Calculated formation energy and band gap of crystals of space group Cm that contain hydrogen

This table gives formation energy and band gap for 6 crystals of space group Cm that contain hydrogen. They were computed in GPAW at the PBE level. Unlike the other columns, the mean atomic mass follows directly from each formula.

| crystal | mean atomic mass (u) | formation energy (eV/atom) | band gap (eV) |
|---|---|---|---|
| TiMoH | 48.3 | −0.132 | 0.000 |
| VMoH | 49.3 | −0.093 | 0.000 |
| MgH4BrClO2 | 19.5 | −1.304 | 4.421 |
| MgZnH3F | 18.6 | −0.688 | 1.854 |
| Mg2Zn2H5F3 | 20.1 | −1.075 | 2.376 |
| Mg2Zn2HF7 | 26.1 | −2.556 | 4.665 |

A larger band gap is, as a rule, accompanied by a lower formation energy.